### Calculated values of band gap and formation energy for crystals that contain scandium

The table lists the band gap and formation energy of 10 crystals that contain scandium, which we calculate with PBEsol in GPAW. The column of mean atomic masses needs no calculation, since the formula fixes it.

| crystal | structure | band gap (eV) | formation energy (eV/atom) | mean atomic mass (u) |
|---|---|---|---|---|
| Mg2ScTa | Pmm2 | 0.0 | 0.26 | 68.63 |
| ScCrInC | P-6m2 | 0.0 | −0.31 | 55.95 |
| Sc4Zn4Cd2PdPt | Cm | 0.0 | −0.51 | 80.64 |
| ScRuB | P-62m | 0.0 | −0.55 | 52.28 |
| Sc6InBiN8 | C2/m | 0.0 | −1.35 | 44.10 |
| ScInS2 | P6_3/mmc | 0.3 | −1.36 | 55.97 |
| Sc2GeS4 | I-4m2 | 0.2 | −1.43 | 41.54 |
| ScAl2N3 | Cm | 3.4 | −1.47 | 23.49 |
| LiScSeS | P-6m2 | 0.8 | −1.54 | 40.73 |
| Y3ScSi6N8O6 | Cm | 2.6 | −2.12 | 28.68 |

The formation energy tends to fall as the band gap rises: where the band gap is larger, the formation energy is mostly lower. The tendency does not hold for ScInS2 and Sc2GeS4. Although ScInS2 has the larger band gap of the two, 0.3 eV against 0.2 eV, its formation energy of −1.36 eV/atom is higher than the −1.43 eV/atom of Sc2GeS4. The mean band gap comes to 2.0 eV for the 3 crystals that contain nitrogen and to 0.2 eV for the others.